## Calculated volume per atom and net spin moment per atom of crystals that contain niobium

Using VASP, the volume per atom and net spin moment per atom of 10 crystals that contain niobium were calculated with PBEsol. The results are set out in the table below. Note the difference in kind: the mean atomic mass comes from the formula, not from the calculations.

```
crystal       structure  volume per atom (Å³)  mean atomic mass (u)  net moment per atom (μB)
TaNbV2O8          P-4m2                  12.0                    42                      0.32
Sr2NbRuO6          I4/m                  12.4                    47                      0.10
TiNb2VO8           Pmmm                  10.9                    34                      0.16
Nb3Al4Co3Cu2       C222                  13.9                    58                      0.20
Nb2NiO6        P4_2/mnm                  11.1                    38                      0.22
HfNb2CrC4           R3m                  10.6                    58                      0.20
Li3NbCo2O6         C2/m                   9.2                    27                      0.52
NbVO4              P2_1                  10.8                    35                      0.33
Nb3CrSe6         P6_322                  19.2                    80                      0.30
NbZn2Fe          P4/mmm                  13.9                    70                      0.60
```

There is a tendency for volume per atom and mean atomic mass to go together: a larger volume per atom generally comes with a higher mean atomic mass. An exception is Nb2NiO6: its volume per atom is larger than that of HfNb2CrC4 (11.1 Å³ against 10.6 Å³), yet its mean atomic mass is lower (38 u against 58 u).